### Calculated density and volume per atom of crystals that contain oxygen

The table below gives calculated density and volume per atom for 13 crystals that contain oxygen, obtained with r2SCAN as implemented in VASP. Please bear in mind that some of these crystals exist only on paper, and calculations like these do not show which can be made.

```
crystal     structure  density (g/cm³)  volume per atom (Å³)
Zn2CdHg3O6       P3m1            8.515                 15.29
Hf3TiO8          C222            7.440                 13.23
Mg2ZnHgO4        P4mm            6.972                 11.27
La2YTaO7         Cmmm            6.764                 14.72
HfSi2GeO8         P-1            6.521                  9.24
LaAl2BiO6       P-3m1            6.274                 13.18
LuYAl2O6           R3            6.156                 11.16
Sr2MgTeO6      P4/mmm            5.436                 12.92
La3ZnO4         P-43m            5.037                 22.50
K2CdSe2O6        R-3m            4.144                 16.19
BaMgC2O6         R-3m            3.869                 12.09
BAsO4             I-4            3.606                 11.49
Rb2Li2Br2O     I4/mmm            3.554                 24.07
```

Zn2CdHg3O6 has the highest density of all entries, at 8.515 g/cm³. At the other end is Rb2Li2Br2O, with 3.554 g/cm³. Sorting by density does not bring the values of volume per atom into any recognisable order. To obtain the density, divide the mean atomic mass (in u) by the volume per atom (in Å³) and multiply by 1.6605, which gives the result in g/cm³.